We calculated the mean nearest-neighbour distance and density of 9 crystals of space group I-4m2 with PET-OMAD-S+D3(BJ), using UPET. The values are collected below. Unlike the other columns, the mean atomic mass needs no calculation and follows from the formula.

<table>
<tr><th>crystal</th><th>mean atomic mass (u)</th><th>mean nearest-neighbour distance (Å)</th><th>density (g/cm³)</th></tr>
<tr><td>MgZn3Cd4Te8</td><td>106</td><td>2.66</td><td>5.755</td></tr>
<tr><td>Cd5Te3Se2</td><td>110</td><td>2.68</td><td>5.985</td></tr>
<tr><td>Zn5Te3Se2</td><td>87</td><td>2.50</td><td>5.810</td></tr>
<tr><td>ZnCd2S3</td><td>64</td><td>2.41</td><td>4.833</td></tr>
<tr><td>La3Ti2N3O4</td><td>52</td><td>2.12</td><td>6.646</td></tr>
<tr><td>Hg3Te2Se</td><td>156</td><td>2.71</td><td>8.231</td></tr>
<tr><td>HfTiO4</td><td>48</td><td>1.97</td><td>6.480</td></tr>
<tr><td>Zn3Hg2Te5</td><td>124</td><td>2.66</td><td>6.978</td></tr>
<tr><td>Hg5Te3Se2</td><td>154</td><td>2.70</td><td>8.237</td></tr>
</table>

Crystals with a larger mean nearest-neighbour distance mostly have a higher mean atomic mass as well. Compare Cd5Te3Se2 and Zn3Hg2Te5: the mean nearest-neighbour distance of Cd5Te3Se2 is larger (2.68 Å against 2.66 Å), while its mean atomic mass of 110 u is lower than the 124 u of Zn3Hg2Te5. With a mean nearest-neighbour distance of 2.68 Å for Cd5Te3Se2 and 2.70 Å for Hg5Te3Se2, the two are close in mean nearest-neighbour distance, yet their mean atomic masses differ clearly: 110 u against 154 u.